## Shear modulus, longitudinal speed of sound, Debye temperature and mean nearest-neighbour distance of crystals that contain yttrium, computed values

The table below lists the shear modulus, longitudinal speed of sound, Debye temperature and mean nearest-neighbour distance of 9 crystals that contain yttrium, all calculated with MACE-MPA-0+D3(BJ) in MACE.

```
crystal	structure	shear modulus (GPa)	longitudinal speed of sound (km/s)	elastic Debye temperature (K)	mean nearest-neighbour distance (Å)
LuYO3	C2/m	57.2	5.441	381.11	2.2198
LaYS3	P3m1	17.6	4.546	231.53	2.7756
YScIn2N4	C2/m	93.2	6.398	522.38	2.2930
PaYO4	I4_1/amd	75.7	6.096	431.97	2.3062
Y2TaSbO8	P2	65.8	5.708	447.79	2.0031
Y3NbO7	Pnma	69.6	6.526	505.42	2.1088
Lu3YO6	R3	76.1	5.468	412.52	2.1777
Y2Sc3AlN6	Cm	119.5	8.110	710.01	2.1906
Y2TaNbO8	C2	68.3	6.138	467.71	1.9764
```

Of all the crystals in the table, Y2Sc3AlN6 shows the highest longitudinal speed of sound (8.110 km/s) and LaYS3 the lowest (4.546 km/s). There is a general tendency for the longitudinal speed of sound to be higher in crystals whose Debye temperature is higher. This is not without exceptions. YScIn2N4, whose Debye temperature of 522.38 K is higher than that of Y3NbO7 (505.42 K), has a longitudinal speed of sound of 6.398 km/s, which is lower than the 6.526 km/s of Y3NbO7.